Here are 9 point defects in crystals that contain lithium. For each I give the gap between filled and empty levels and maximum shift of a host atom as I calculated them at the PBE level with the unnamed code.

| crystal | crystal structure | defect | gap between filled and empty levels (eV) | max. shift of a host atom (Å) |
|---|---|---|---|---|
| Li2ZnSeO | P4/mmm | O vacancy, cell of 39 atoms | 0.0 | 0.113 |
| LiF | rock salt | Li vacancy, cell of 31 atoms | 0.0 | 0.099 |
| Li3N | P6/mmm | Li vacancy (2-fold site), +1% biaxial strain in the (0001) plane, cell of 31 atoms | 0.0 | 0.056 |
| LiHO | – | H vacancy, sheet, cell of 23 atoms | 0.9 | 0.158 |
| LiAgO | P-42m | O vacancy (next to 2 Ag and 2 Li), cell of 23 atoms | 1.3 | 0.205 |
| Li2Se | antifluorite | Se vacancy, cell of 47 atoms | 1.2 | 0.024 |
| Li2ZrTeO6 | R3 | Te vacancy, cell of 39 atoms | 0.3 | 0.575 |
| Li4Nb3Mn3Te2O16 | Cm | Li vacancy (site 2 of 4), cell of 27 atoms | 0.1 | 0.224 |
| LiTaO3 | R3c | Li interstitial, cell of 41 atoms | 0.0 | 0.487 |

There is no pattern I can make out linking maximum shift of a host atom to gap between filled and empty levels for these crystals.